Using r2SCAN as implemented in the unnamed plane-wave code, we computed the c-axis phonon-limited resistivity at 300 K and formation energy of 15 crystals of space group P6/mmm, and the table shows them side by side.

| crystal | c-axis phonon-limited resistivity at 300 K (μΩ cm) | formation energy (eV/atom) |
|---|---|---|
| SrGa2Pt3 | 4 | −0.95 |
| ScB2 | 9 | −0.92 |
| VB2 | 7 | −0.78 |
| YPt6B2 | 7 | −0.77 |
| NbB2 | 10 | −0.76 |
| LaIr3B2 | 46 | −0.70 |
| TaB2 | 12 | −0.68 |
| CaPt6B2 | 7 | −0.65 |
| YB2 | 16 | −0.64 |
| SrPt6B2 | 7 | −0.62 |
| Ti4Al3 | 15 | −0.41 |
| YCu5 | 6 | −0.20 |
| LaCu2 | 28 | −0.20 |
| TiCu2 | 16 | −0.11 |
| Ni3AuSn2 | 6 | −0.08 |

Knowing the c-axis phonon-limited resistivity at 300 K of a crystal here says little about its formation energy. Down a group, the c-axis phonon-limited resistivity at 300 K grows at each step in this series: VB2 7 μΩ cm, NbB2 10 μΩ cm, TaB2 12 μΩ cm.